Here we collect 11 crystals that contain magnesium and their transverse speed of sound, longitudinal speed of sound, Poisson's ratio and mean nearest-neighbour distance. Every value was calculated with SevenNet-l3i5, using SevenNet 0.13.0.

| crystal | transverse speed of sound (km/s) | longitudinal speed of sound (km/s) | Poisson's ratio | mean nearest-neighbour distance (Å) |
|---|---|---|---|---|
| SrMg (CsCl type) | 1.984 | 3.76 | 0.31 | 3.629 |
| MgPtSb (half-Heusler) | 1.792 | 3.78 | 0.36 | 2.753 |
| Mg5TeS4 (I4/m) | 3.415 | 6.00 | 0.26 | 2.542 |
| Mg2ZnSi2GeP6 (Cm) | 2.555 | 5.43 | 0.36 | 2.297 |
| MgS2 (R-3m) | 2.170 | 5.44 | 0.41 | 2.271 |
| MgZnCdO3 (P1) | 2.546 | 5.52 | 0.36 | 2.033 |
| MgRuO3 (R-3) | 2.933 | 6.35 | 0.36 | 2.023 |
| MgZn2CdO4 (Amm2) | 2.369 | 5.35 | 0.38 | 2.016 |
| Mg2Zn3CdO6 (Cm) | 2.747 | 5.86 | 0.36 | 2.012 |
| Mg2HfGeO6 (R3) | 3.573 | 6.42 | 0.28 | 1.977 |
| Mg2ZnSiO5 (Cmme) | 4.100 | 7.75 | 0.31 | 1.816 |

On the whole, the mean nearest-neighbour distance and the longitudinal speed of sound move in opposite directions: a larger mean nearest-neighbour distance tends to come with a lower longitudinal speed of sound. Mg5TeS4 and MgZn2CdO4 go the other way. Although the mean nearest-neighbour distance of Mg5TeS4 (2.542 Å) is larger than that of MgZn2CdO4 (2.016 Å), the longitudinal speed of sound of Mg5TeS4 (6.00 km/s) is higher than that of MgZn2CdO4 (5.35 km/s). The largest mean nearest-neighbour distance in the table belongs to SrMg (3.629 Å), the smallest mean nearest-neighbour distance to Mg2ZnSiO5 (1.816 Å).